For 15 crystals that contain ruthenium, the mean nearest-neighbour distance, density and bulk modulus were calculated with PBEsol using VASP 6.6.1, and the results are collected in the table below.

```
crystal	mean nearest-neighbour distance (Å)	density (g/cm³)	bulk modulus (GPa)
RuWO5 (Amm2)	1.8800	6.8	218.5
Sr2RuH6 (Fm-3m)	1.9258	4.4	52.6
NiRu3Si8 (Pm-3m)	2.3408	5.7	175.7
Al3CoNiRu (P3m1)	2.4740	6.9	194.1
CuRu (P4/mmm)	2.5300	10.9	238.7
Al2NiAgRu (I4mm)	2.5352	8.0	165.7
Al3Ru4Si (Im-3m)	2.5571	8.3	238.4
NiPtRu2 (P-6m2)	2.5627	14.4	300.8
LaRu2As2 (I4/mmm)	2.5910	8.9	116.0
TiAlIrRu (P4mm)	2.5994	11.1	240.4
AlRu2W (Heusler)	2.6288	12.3	279.7
Ti3Ru2Os (P-3m1)	2.6393	10.5	246.5
ScTi3Ru4 (Im-3m)	2.6613	8.5	214.9
ZrRuTe (half-Heusler)	2.7047	8.7	155.8
HfRu2Sn (Heusler)	2.7565	12.9	221.9
```

The highest bulk modulus in the table belongs to NiPtRu2, at 300.8 GPa, and the lowest to Sr2RuH6, at 52.6 GPa. As a rule, though not in every case, the density is higher where the bulk modulus is higher. For RuWO5 and LaRu2As2 the pattern is reversed: RuWO5 has the higher bulk modulus (218.5 GPa vs 116.0 GPa) but the lower density (6.8 g/cm³ vs 8.9 g/cm³).